For 14 crystals of space group C2/m, the volume per atom and maximum atomic spin moment were computed at the PBE+U level with VASP 6.6.1. The results are collected in the table.

```
crystal      volume per atom (Å³)  max. spin moment of an atom (μB)
V2Cd2O7                     14.88                              0.00
Na4V2O7                     14.95                              0.00
V2Cr2TlO10                  13.89                              1.95
MnTl2O2F                    16.57                              4.56
Zn2Cr3CoO8                  10.57                              2.94
ScMn5Fe2O12                 10.52                              4.61
Ti2V2Tl2O11                 12.64                              0.95
Sr2Cr3O8                    13.19                              2.23
K4Co2NiO6                   17.29                              1.82
K2Ti6V2O17                  13.54                              1.02
V3Cu4SbO8                   12.96                              1.94
Li3V2CuO6                    9.47                              1.07
Fe3Ag2Pb2O6                 16.89                              3.59
Mn3CdFe4O12                 10.59                              4.22
```

For these crystals, the maximum atomic spin moment cannot be judged from the volume per atom, as no clear trend is seen. Among the crystals listed, K4Co2NiO6 has the largest volume per atom, at 17.29 Å³, and Li3V2CuO6 the smallest, at 9.47 Å³.